Here we look at 8 crystals of two elements. Their degrees of spin polarisation near the Fermi level were calculated with HISS in the unnamed code and are given in the table. The mean atomic mass in the table is not a result of the calculations. It follows directly from the formula.

```
crystal,structure,degree of spin polarisation (%),mean atomic mass (u)
FeCo,CsCl type,95.6,57.4
FeNi3,Cu3Au type,74.8,58.0
CoNi,CsCl type,66.7,58.8
CoNi3,Cu3Au type,48.9,58.8
CoCu,CsCl type,33.7,61.2
CoPt7,Fm-3m,32.6,178.1
Mn3Si,Pm-3n,30.4,48.2
LiNi8,I4/mmm,13.3,52.9
```

Of the crystals in the table, FeCo has the highest degree of spin polarisation near the Fermi level, at 95.6 %, and LiNi8 has the lowest degree of spin polarisation near the Fermi level, at 13.3 %. The degree of spin polarisation near the Fermi level does not follow the mean atomic mass in any obvious direction for this set.